# Volume per atom and formation energy of crystals of four elements

For 10 crystals of four elements, we calculated the volume per atom and formation energy with PBE+D3(BJ) in VASP, and the results are collected in the table below. Only the mean atomic mass is derived from the formula, not from the calculations.

```
crystal     structure  mean atomic mass (u)  volume per atom (Å³)  formation energy (eV/atom)
ZnAg2SiH8        P3m1                  26.4                 13.44                       0.415
BiAs3Te5Se         Cm                 115.1                 28.06                      −0.040
Ba2SnPbH8        P4mm                  50.7                 15.63                      −0.162
ScBiPI           P3m1                 103.0                 26.87                      −0.363
MgZnAsI          P3m1                  72.9                 28.46                      −0.522
ReMoSe2S2         R3m                  84.0                 18.29                      −0.534
Nb2W2TeSe7         Pm                 102.8                 20.95                      −0.638
HfWSe2S2        P-6m2                  97.4                 20.45                      −0.914
TiMoSeS3         P3m1                  53.2                 18.28                      −1.049
La2C2IBr           Cm                  84.8                 26.28                      −1.176
```

MgZnAsI shows the largest volume per atom in the set, 28.46 Å³, and ZnAg2SiH8 the smallest, 13.44 Å³. With few exceptions, the volume per atom is larger where the mean atomic mass is higher. For Nb2W2TeSe7 and MgZnAsI, the trend does not hold: the mean atomic mass is 102.8 u for Nb2W2TeSe7 and 72.9 u for MgZnAsI, whereas the volume per atom is 20.95 Å³ and 28.46 Å³, respectively, so the volume per atom of Nb2W2TeSe7 is smaller. For the 3 entries that contain iodine, the mean volume per atom is 27.20 Å³, against 19.30 Å³ for the others. For ReMoSe2S2 and La2C2IBr, the mean atomic mass is nearly identical (84.0 u, 84.8 u), while the volume per atom differs clearly (18.29 Å³, 26.28 Å³).